Table of ionisation energy, electron affinity and band gap for sheets that contain bromine

Listed here are 6 sheets that contain bromine and their ionisation energy, electron affinity and band gap, each value calculated by GPAW with r2SCAN. Before these runs, each structure was relaxed with rev-vdW-DF2.

| crystal | form | ionisation energy (eV) | electron affinity (eV) | band gap (eV) |
|---|---|---|---|---|
| PbBr2 | single layer | 7.31 | 4.07 | 3.242 |
| GaSBr | single layer | 6.70 | 4.92 | 1.776 |
| Ge2PBr | 2 layers | 5.68 | 4.32 | 1.361 |
| CrSBr | single layer | 6.52 | 5.36 | 1.164 |
| VBr3 | 2 layers | 6.21 | 5.79 | 0.414 |
| CoSBr | 2 layers | 5.96 | 5.80 | 0.156 |

Electron affinity is largest for CoSBr (5.80 eV) and smallest for PbBr2 (4.07 eV). Crystals with a larger electron affinity mostly have a smaller band gap, with some exceptions. Compare GaSBr and Ge2PBr. GaSBr has a larger electron affinity (4.92 eV vs 4.32 eV), but its band gap is larger: 1.776 eV vs 1.361 eV. The 3 crystals that contain sulfur have a mean electron affinity of 5.36 eV, the rest 4.73 eV.